The table below lists the refractive index, lattice parameter a and density of 8 crystals of space group P4/nmm, all calculated with LDA in VASP 6.6.1.

```
crystal  long-wavelength refractive index   a (Å)  density (g/cm³)
KNaTe                                2.11  4.8811             3.26
CaClF                                1.80  3.7877             3.30
YClO                                 2.12  3.8275             4.91
BaLiTeF                              2.22  4.4138             5.28
BaHI                                 2.24  4.6248             5.57
LaClO                                2.13  4.0340             5.74
BaCuSF                               2.42  3.9869             5.94
BaAgTeF                              2.61  4.4469             7.11
```

Crystals with a higher refractive index mostly have a higher density as well, though not in every case. This does not hold for KNaTe and CaClF, though: the refractive index of KNaTe is higher (2.11 compared with 1.80), yet its density is lower than that of CaClF (3.26 g/cm³ compared with 3.30 g/cm³).

With LDA, volumes typically come out slightly too small, and densities slightly too large as a result.